# Table of point defects in crystals that contain nitrogen with maximum gap near the Fermi level and maximum atomic spin moment

This table covers 6 point defects in crystals that contain nitrogen. For each crystal it gives the maximum gap near the Fermi level and maximum atomic spin moment. The values come from calculations with PBE+D4 in CP2K 2026.2. The crystal structures were relaxed beforehand with PBEsol.

```
crystal  crystal structure                                                                defect  max. gap near the Fermi level (eV)  max. spin moment of an atom (μB)
ZnSiN2                 R3m                     7.14% C, −1.2% biaxial strain in the (0001) plane                               0.465                              0.38
Si3C3N8                 Pm                             N vacancy (site 4 of 8), cell of 41 atoms                               0.402                              0.47
GaAlN2                P3m1                                          Al vacancy, cell of 35 atoms                               2.017                              0.73
AlN               wurtzite  C-doped, +0.75% biaxial strain in the (0001) plane, cell of 36 atoms                               3.506                              0.58
Si3N4                 P31c                             N vacancy (site 4 of 4), cell of 27 atoms                               2.803                              0.27
MgSiN2               I-42d                                           N vacancy, cell of 31 atoms                               1.837                              0.40
```

There is no clear link between the maximum atomic spin moment and the maximum gap near the Fermi level in this set. The largest maximum gap near the Fermi level in the table belongs to C-doped AlN, at 3.506 eV. The smallest belongs to the N vacancy in Si3C3N8, at 0.402 eV.